## Table of density and mean nearest-neighbour distance for crystals that contain iron

The following density and mean nearest-neighbour distance of 7 crystals that contain iron were calculated with SevenNet 0.13.0 at the SevenNet-0 level. Mean atomic masses are taken from the formulas, not from the calculations.

| crystal | structure | mean atomic mass (u) | density (g/cm³) | mean nearest-neighbour distance (Å) |
|---|---|---|---|---|
| Fe5Co3 | Cmmm | 57.0 | 8.34 | 2.4383 |
| Fe2PtRu | P4/mmm | 102.0 | 12.35 | 2.6205 |
| FeTe | NiAs type | 91.7 | 8.32 | 2.6039 |
| Ba2FeMoO6 | Fm-3m | 52.2 | 6.17 | 2.1721 |
| MnFe5 | C2/m | 55.7 | 8.18 | 2.4346 |
| SrCaFe2Bi4 | P4mm | 134.4 | 8.27 | 2.9879 |
| LaFe2Pb2 | I4/mmm | 133.0 | 10.18 | 2.6992 |

Among these crystals, the largest mean nearest-neighbour distance belongs to SrCaFe2Bi4 and the smallest mean nearest-neighbour distance to Ba2FeMoO6. Sorted by mean atomic mass, the crystals stand in exactly the same order as sorted by mean nearest-neighbour distance.